**Calculated band gaps for crystals that contain sodium**

This brief covers 10 crystals that contain sodium. The band gaps in the table come from my PBEsol calculations in FLEUR MaX-R8.1. The mean atomic mass is not a calculated result. It follows directly from the formula.

```
crystal,structure,band gap (eV),mean atomic mass (u)
NaLiNb2O6,R3,3.1,31.2
NaAgCl2,Pmmm,1.7,50.4
Na3Bi,Fm-3m,0.0,69.5
NaLiSe,P4/nmm,2.4,36.3
NaInSi,P4/nmm,0.0,55.3
NaAuTe,P6_3/mmc,0.0,115.9
NaBiTe2,R-3m,1.0,121.8
KNa2Sb,Heusler,0.8,51.7
NaYbSe2,R-3m,0.0,88.5
NaAgSe,P4/nmm,0.0,69.9
```

The mean atomic mass and the band gap tend to move in opposite directions in this table. I note an exception in NaBiTe2 and Na3Bi. The mean atomic mass is 121.8 u for NaBiTe2 and 69.5 u for Na3Bi, and the band gap is 1.0 eV and 0.0 eV, so the band gap of NaBiTe2 is larger. Calculated with PBEsol, band gaps tend to come out smaller than measured.